Below, 9 films that contain gallium are listed together with their electron affinity, minimum direct gap and ionisation energy. All values were computed in SIESTA with LDA. The calculations were performed on structures relaxed beforehand with PBEsol.

| crystal | crystal structure | film | electron affinity (eV) | minimum direct gap (eV) | ionisation energy (eV) |
|---|---|---|---|---|---|
| GaInO3(100) | C2/m | 19.0 Å | 5.316 | 1.663 | 6.937 |
| Ga2O3(100) | C2/m | 11.9 Å | 5.247 | 2.119 | 7.354 |
| GaIn2AsP2(11-20) | P3m1 | 6.2 Å | 4.843 | 0.671 | 5.301 |
| GaN(10-10) | wurtzite | 11.0 Å | 4.215 | 1.766 | 5.938 |
| LiGaS2(11-20) | P3m1 | 7.6 Å | 4.189 | 1.943 | 6.133 |
| Ga2AsCl(100) | Pmn2_1 | 4.0 Å | 4.152 | 1.377 | 5.330 |
| MgAlGaO4(11-20) | R3m | 6.3 Å | 3.929 | 2.545 | 6.474 |
| Al4GaSb5(11-20) | R3m | 4.4 Å | 3.738 | 1.480 | 5.101 |
| ScGaN2(11-20) | R3m | 9.9 Å | 2.596 | 1.823 | 4.316 |

A larger electron affinity is, for most entries, accompanied by a higher ionisation energy. One exception concerns GaIn2AsP2(11-20) and MgAlGaO4(11-20). The electron affinity is larger for GaIn2AsP2(11-20) (4.843 eV) than for MgAlGaO4(11-20) (3.929 eV), whereas the ionisation energy is lower for GaIn2AsP2(11-20) (5.301 eV) than for MgAlGaO4(11-20) (6.474 eV).